The table below lists the Drude plasma energy, density and lattice parameter a of 10 crystals of the Cu3Au type that contain rhodium, calculated with PBEsol in GPAW.

```
crystal,Drude plasma energy (eV),density (g/cm³),a (Å)
Ag3Rh,5.255,11.17,3.99
HfRh3,6.035,13.61,3.90
Pt3Rh,8.199,19.45,3.89
AgRh3,6.160,12.06,3.86
TaRh3,5.570,14.19,3.85
NbRh3,5.648,11.67,3.85
PtRh3,9.230,14.97,3.82
RhIr3,9.941,20.27,3.82
TiRh3,6.087,10.72,3.81
Rh3Ir,9.484,15.16,3.80
```

A higher Drude plasma energy tends to come with a higher density in this table. It does not hold for TiRh3 and TaRh3. Here the crystal with the higher Drude plasma energy, TiRh3 (6.087 eV against 5.570 eV), is also the one whose density is lower (10.72 g/cm³ against 14.19 g/cm³). Looking at the Drude plasma energy, Ag3Rh is at the low end of the table with 5.255 eV and RhIr3 at the high end with 9.941 eV.